### In-plane Young's modulus and ionisation energy of single layers that contain nitrogen

Here you will find 9 single layers that contain nitrogen, each with its in-plane Young's modulus and ionisation energy as calculated in VASP at the PBE level.

```json
[
  {"crystal": "HfIN", "in-plane Young's modulus (N/m)": 145, "ionisation energy (eV)": 5.054},
  {"crystal": "B4PN3", "in-plane Young's modulus (N/m)": 210, "ionisation energy (eV)": 5.249},
  {"crystal": "B4P3N", "in-plane Young's modulus (N/m)": 152, "ionisation energy (eV)": 5.268},
  {"crystal": "GaN", "in-plane Young's modulus (N/m)": 110, "ionisation energy (eV)": 5.297},
  {"crystal": "Al2BN3", "in-plane Young's modulus (N/m)": 149, "ionisation energy (eV)": 5.313},
  {"crystal": "AlN", "in-plane Young's modulus (N/m)": 114, "ionisation energy (eV)": 5.317},
  {"crystal": "AlB3N4", "in-plane Young's modulus (N/m)": 182, "ionisation energy (eV)": 5.579},
  {"crystal": "BN", "in-plane Young's modulus (N/m)": 275, "ionisation energy (eV)": 5.818},
  {"crystal": "HfNCl", "in-plane Young's modulus (N/m)": 124, "ionisation energy (eV)": 6.719}
]
```

The in-plane Young's modulus ranges from 110 N/m for GaN up to 275 N/m for BN. The in-plane Young's modulus does not follow the ionisation energy in any clear way here.